Young's modulus, elastic constant C11 and elastic constant C13: crystals that contain tin

This table holds calculated Young's modulus, elastic constant C11 and elastic constant C13 for 10 crystals that contain tin. The method is MACE-MPA-0, and the program is MACE. Not all of these crystals are necessarily makeable, and the calculations do not show which are. Some exist only on paper.

| crystal | structure | Young's modulus (GPa) | C11 (GPa) | C13 (GPa) |
|---|---|---|---|---|
| Sn8Sb4BrCl3 | R-3m | 24.24 | 48.0 | 24.92 |
| AlInSn2O6 | R3 | 127.04 | 221.7 | 96.92 |
| Mg2ZrSnO6 | P4/mmm | 170.70 | 255.4 | 88.34 |
| GeSn2Pb2 | R3m | 23.13 | 44.7 | 25.83 |
| Ge3Sn2Pb3 | P3m1 | 14.80 | 42.0 | 28.16 |
| Cu3Au3Sn5Sb | P3m1 | 47.94 | 88.4 | 51.51 |
| ZnSnCl6 | R-3 | 31.19 | 29.9 | 14.91 |
| SiSn3O8 | R-3 | 293.12 | 417.9 | 119.07 |
| Pd5Sn | R32 | 102.36 | 204.4 | 101.36 |
| AuPdSnBi | P3m1 | 50.82 | 97.2 | 55.94 |

The Young's modulus ranges from 14.80 GPa for Ge3Sn2Pb3 up to 293.12 GPa for SiSn3O8. Crystals with a higher Young's modulus mostly have a higher elastic constant C11 too. ZnSnCl6 and GeSn2Pb2 go against this. ZnSnCl6 has the higher Young's modulus, 31.19 GPa to 23.13 GPa, while its elastic constant C11 of 29.9 GPa is lower than the 44.7 GPa of GeSn2Pb2.